Calculated Poisson's ratio, volume per atom and Debye temperature across crystals of space group Pm that contain sulfur

For 16 crystals of space group Pm that contain sulfur, we calculate the Poisson's ratio, volume per atom and Debye temperature with Stillinger-Weber, running the calculations in LAMMPS, and collect the results in the table below. We take the mean atomic mass straight from each formula rather than from the calculations.

```json
[
  {"crystal": "ZnCd3SeS3", "Poisson's ratio": 0.2484, "mean atomic mass (u)": 72.22, "volume per atom (Å³)": 24.288, "elastic Debye temperature (K)": 321},
  {"crystal": "Cd6TeSe3S2", "Poisson's ratio": 0.2563, "mean atomic mass (u)": 91.92, "volume per atom (Å³)": 27.659, "elastic Debye temperature (K)": 260},
  {"crystal": "Cd4TeSeS2", "Poisson's ratio": 0.2570, "mean atomic mass (u)": 90.04, "volume per atom (Å³)": 27.648, "elastic Debye temperature (K)": 263},
  {"crystal": "Cd4TeSe2S", "Poisson's ratio": 0.2627, "mean atomic mass (u)": 95.91, "volume per atom (Å³)": 28.387, "elastic Debye temperature (K)": 247},
  {"crystal": "ZnCd3TeSe2S", "Poisson's ratio": 0.2755, "mean atomic mass (u)": 90.03, "volume per atom (Å³)": 27.108, "elastic Debye temperature (K)": 258},
  {"crystal": "Cd5Te3SeS", "Poisson's ratio": 0.2823, "mean atomic mass (u)": 105.59, "volume per atom (Å³)": 30.714, "elastic Debye temperature (K)": 218},
  {"crystal": "ZnCd2HgSe3S", "Poisson's ratio": 0.2857, "mean atomic mass (u)": 94.97, "volume per atom (Å³)": 25.737, "elastic Debye temperature (K)": 247},
  {"crystal": "ZnCd2HgS4", "Poisson's ratio": 0.2864, "mean atomic mass (u)": 77.38, "volume per atom (Å³)": 23.588, "elastic Debye temperature (K)": 283},
  {"crystal": "ZnCd2HgSe2S2", "Poisson's ratio": 0.2900, "mean atomic mass (u)": 89.11, "volume per atom (Å³)": 24.951, "elastic Debye temperature (K)": 262},
  {"crystal": "Zn3CdSe2S2", "Poisson's ratio": 0.2990, "mean atomic mass (u)": 66.33, "volume per atom (Å³)": 22.527, "elastic Debye temperature (K)": 323},
  {"crystal": "Cd3HgTe3S", "Poisson's ratio": 0.3064, "mean atomic mass (u)": 119.08, "volume per atom (Å³)": 31.454, "elastic Debye temperature (K)": 192},
  {"crystal": "Zn4TeSe2S", "Poisson's ratio": 0.3121, "mean atomic mass (u)": 72.39, "volume per atom (Å³)": 23.570, "elastic Debye temperature (K)": 301},
  {"crystal": "Zn7CdTe4Se2S2", "Poisson's ratio": 0.3195, "mean atomic mass (u)": 81.41, "volume per atom (Å³)": 25.420, "elastic Debye temperature (K)": 279},
  {"crystal": "Zn3HgSeS3", "Poisson's ratio": 0.3372, "mean atomic mass (u)": 71.49, "volume per atom (Å³)": 21.881, "elastic Debye temperature (K)": 269},
  {"crystal": "ZnHg3TeSe2S", "Poisson's ratio": 0.3420, "mean atomic mass (u)": 123.09, "volume per atom (Å³)": 27.116, "elastic Debye temperature (K)": 182},
  {"crystal": "Hg4TeSe2S", "Poisson's ratio": 0.3444, "mean atomic mass (u)": 140.00, "volume per atom (Å³)": 28.593, "elastic Debye temperature (K)": 163}
]
```

The Poisson's ratio ranges from 0.2484 for ZnCd3SeS3 up to 0.3444 for Hg4TeSe2S. Knowing the Debye temperature of a crystal here tells us little about its Poisson's ratio. The series Zn4TeSe2S 0.3121, Cd4TeSe2S 0.2627, Hg4TeSe2S 0.3444 shows no steady trend in the Poisson's ratio down the group. ZnCd3SeS3 and Zn3CdSe2S2 have nearly the same Debye temperature, 321 K and 323 K, but clearly different Poisson's ratios, 0.2484 and 0.2990.

Some of these crystals exist only on paper, and calculations of this kind do not reveal which of them can be made.